### Density and mean nearest-neighbour distance for a set of crystals that contain tin

Table 1 lists the density and mean nearest-neighbour distance of 12 crystals that contain tin, calculated at the r2SCAN level with the unnamed code. Unlike the other columns, the mean atomic mass is obtained from the formula rather than from the calculations.

| crystal | structure | density (g/cm³) | mean atomic mass (u) | mean nearest-neighbour distance (Å) |
|---|---|---|---|---|
| GeSnPb3 | Cm | 7.37 | 162.6 | 2.82 |
| Au5PdSn6 | P-3m1 | 11.14 | 150.3 | 2.81 |
| AuSn2 | Pbca | 9.76 | 144.8 | 2.76 |
| NiAuSn | I4/mmm | 12.00 | 124.8 | 2.68 |
| CePdSn | half-Heusler | 8.11 | 121.8 | 2.90 |
| Si3GeSnPb3 | Cm | 6.32 | 112.1 | 2.56 |
| Ag5PdSn2 | Pmm2 | 10.05 | 110.4 | 2.88 |
| CoCu2Ag3Sn6 | P-3m1 | 8.30 | 101.8 | 2.66 |
| Ba2RuSnO6 | Fm-3m | 7.23 | 59.0 | 2.19 |
| Sn3N4 | I-43d | 6.57 | 58.9 | 2.05 |
| Si2SnC | P31m | 4.46 | 46.7 | 2.02 |
| SrAl2SnO6 | P4/mmm | 5.80 | 35.6 | 1.99 |

At 2.90 Å, the mean nearest-neighbour distance of CePdSn is the largest in the table. That of SrAl2SnO6, 1.99 Å, is the smallest. Crystals with a higher mean atomic mass tend to have a larger mean nearest-neighbour distance as well. For Au5PdSn6 and CePdSn, the trend does not hold: the mean atomic mass is 150.3 u for Au5PdSn6 and 121.8 u for CePdSn, whereas the mean nearest-neighbour distance is 2.81 Å and 2.90 Å, respectively, so the mean nearest-neighbour distance of Au5PdSn6 is smaller.